In this example we look at 7 crystals of space group R32. For each of them the table gives the minimum direct gap, volume per atom and lattice parameter c, all calculated with vdW-DF-cx using SIESTA.

<table>
<tr><th>crystal</th><th>minimum direct gap (eV)</th><th>volume per atom (Å³)</th><th>c (Å)</th></tr>
<tr><td>LaYAl2Se6</td><td>0.7</td><td>23.3</td><td>15.973</td></tr>
<tr><td>LaYAl2S6</td><td>1.3</td><td>19.9</td><td>15.261</td></tr>
<tr><td>Sc2H3Br3</td><td>2.1</td><td>16.0</td><td>11.683</td></tr>
<tr><td>YInO3</td><td>2.6</td><td>13.9</td><td>14.981</td></tr>
<tr><td>YAlO3</td><td>4.1</td><td>11.5</td><td>13.746</td></tr>
<tr><td>LuYO3</td><td>4.2</td><td>14.0</td><td>14.836</td></tr>
<tr><td>LaYAl2O6</td><td>4.5</td><td>10.6</td><td>12.914</td></tr>
</table>

The volume per atom and the minimum direct gap generally move in opposite directions here: where the volume per atom is larger, the minimum direct gap is usually smaller. An exception can be found in LuYO3 and YInO3. With 14.0 Å³, LuYO3 has a larger volume per atom than YInO3 with 13.9 Å³, yet its minimum direct gap (4.2 eV) is larger than the minimum direct gap of YInO3 (2.6 eV).